For 9 crystals of space group I4/mmm, the densities of states near the Fermi level were calculated with rVV10, using VASP 6.6.1. The values are given in the table below. Prior to these calculations, all structures were relaxed with PBEsol. It should be noted that the mean atomic mass is taken from the formula rather than from the calculations.

```
crystal	mean atomic mass (u)	DOS within 0.2 eV of the Fermi level (states/eV per atom)
V4Zn5	59.0	0.7
Co4Pt5	134.6	1.0
MoSi2	50.7	0.1
Ir2RuSi6	72.7	0.5
TlNi2Se2	95.9	0.9
Pt5Ir4	193.8	1.4
V4Au5	132.1	0.8
Sc3Pb	85.5	1.4
V4Ag5	82.6	0.7
```

For most entries, a higher mean atomic mass is accompanied by a higher density of states near the Fermi level. V4Au5 and Sc3Pb run against this tendency. Although V4Au5 has the higher mean atomic mass (132.1 u, compared with 85.5 u for Sc3Pb), its density of states near the Fermi level of 0.8 states/eV per atom is lower than the 1.4 states/eV per atom of Sc3Pb.